This brief covers 8 crystals of space group P6/mmm. Their formation energy and minimum optical phonon frequency, as listed in the table, were calculated with PBEsol in VASP 6.6.1.

```
crystal  formation energy (eV/atom)  min. optical phonon at Γ (cm⁻¹)
PdC6                          0.322                             -104
WS3                          -0.061                              -98
LiCu2                         0.051                              -87
LiAg2                        -0.065                              -57
LiAu2                        -0.298                              -35
ThCd2                        -0.201                               69
YSi2                         -0.617                              137
ScCo3B2                      -0.610                              163
```

The highest minimum optical phonon frequency in the table belongs to ScCo3B2 (163 cm⁻¹). The lowest belongs to PdC6 (-104 cm⁻¹). Minimum optical phonon frequency and formation energy broadly run against each other in this set, with a higher minimum optical phonon frequency usually matched by a lower formation energy. The tendency does not hold for LiCu2 and WS3. Although LiCu2 has a higher minimum optical phonon frequency (-87 cm⁻¹, against -98 cm⁻¹ for WS3), its formation energy of 0.051 eV/atom is higher than the -0.061 eV/atom of WS3. The group series LiCu2 -87 cm⁻¹, LiAg2 -57 cm⁻¹, LiAu2 -35 cm⁻¹ shows a steady increase in minimum optical phonon frequency from each member to the next. A mean minimum optical phonon frequency of -60 cm⁻¹ is found for the 3 entries that contain lithium, as against 33 cm⁻¹ for the others.

In the table of phonon frequencies, a negative value denotes an imaginary frequency. Its presence indicates that the structure is not stable in this form.